## Results for films with (100) faces that contain silicon: density of states near the Fermi level and net spin moment per atom

Below are density of states near the Fermi level and net spin moment per atom for 9 films with (100) faces that contain silicon. These are calculated values, obtained with r2SCAN in the unnamed code. All structures had first been relaxed using PBEsol.

| crystal | crystal structure | film | DOS within 0.2 eV of the Fermi level (states/eV per atom) | net moment per atom (μB) |
|---|---|---|---|---|
| Th5Mn4Pd6Si10(100) | – | 10 Å, Mn at the surface | 0.541 | 0.6 |
| ThCo2Si2(100) | I4/mmm | 8.0 Å | 0.514 | 0.0 |
| Co2Si(100) | Pnma | 4.8 Å | 0.704 | 0.9 |
| CoRuSiGe(100) | – | 14 Å, Ge at the surface | 0.380 | 0.2 |
| Co3Ru3Si3Ge2Sn(100) | – | 14 Å, Sn at the surface | 0.421 | 0.2 |
| ThFe2Si2(100) | I4/mmm | 4.0 Å | 0.583 | 0.5 |
| FeMoSi2(100) | P2_1 | 9.3 Å | 0.560 | 0.5 |
| ZrTiCoSi2(100) | I-4m2 | 5.6 Å | 0.492 | 0.4 |
| YMnSi(100) | P4/nmm | 9.7 Å | 0.633 | 0.9 |

Averaged over the 5 crystals that contain cobalt, the net spin moment per atom is 0.3 μB. Over the remaining crystals it is 0.6 μB. Crystals with a larger net spin moment per atom mostly have a higher density of states near the Fermi level as well. An exception: Th5Mn4Pd6Si10(100) has a larger net spin moment per atom than ThFe2Si2(100) (0.6 μB against 0.5 μB), yet its density of states near the Fermi level of 0.541 states/eV per atom is lower than the 0.583 states/eV per atom of ThFe2Si2(100).